Below you'll find volume per atom, density of states near the Fermi level, band gap and formation energy of 8 crystals of space group Cmmm, as calculated with r2SCAN+rVV10 in the unnamed plane-wave code.

\begin{tabular}{lrrrr}
\hline
crystal & volume per atom (Å³) & DOS within 0.2 eV of the Fermi level (states/eV per atom) & band gap (eV) & formation energy (eV/atom) \\
\hline
Hf4C3O & 12.2 & 0.21 & 0.00 & -1.62 \\
Zr4C3O & 12.8 & 0.23 & 0.00 & -1.60 \\
Ti4C3O & 10.0 & 0.31 & 0.00 & -1.57 \\
TaRe & 16.0 & 0.47 & 0.00 & -0.25 \\
In3CoNi2 & 16.7 & 0.56 & 0.00 & -0.09 \\
TaW & 16.7 & 0.72 & 0.00 & -0.06 \\
Ba3Ni & 47.5 & 0.75 & 0.00 & 0.10 \\
Ba3Cu & 52.0 & 1.41 & 0.00 & 0.12 \\
\hline
\end{tabular}

- If you order the table by formation energy, you get the same order as by density of states near the Fermi level, with no exceptions.
- Of all entries, Ba3Cu shows the highest formation energy, 0.12 eV/atom, and Hf4C3O the lowest, −1.62 eV/atom.
- For the 3 entries that contain oxygen, the mean formation energy comes to −1.60 eV/atom. The remaining crystals average −0.04 eV/atom.
- The formation energy goes down steadily along Ti4C3O −1.57 eV/atom, Zr4C3O −1.60 eV/atom, Hf4C3O −1.62 eV/atom, as one element moves down its group.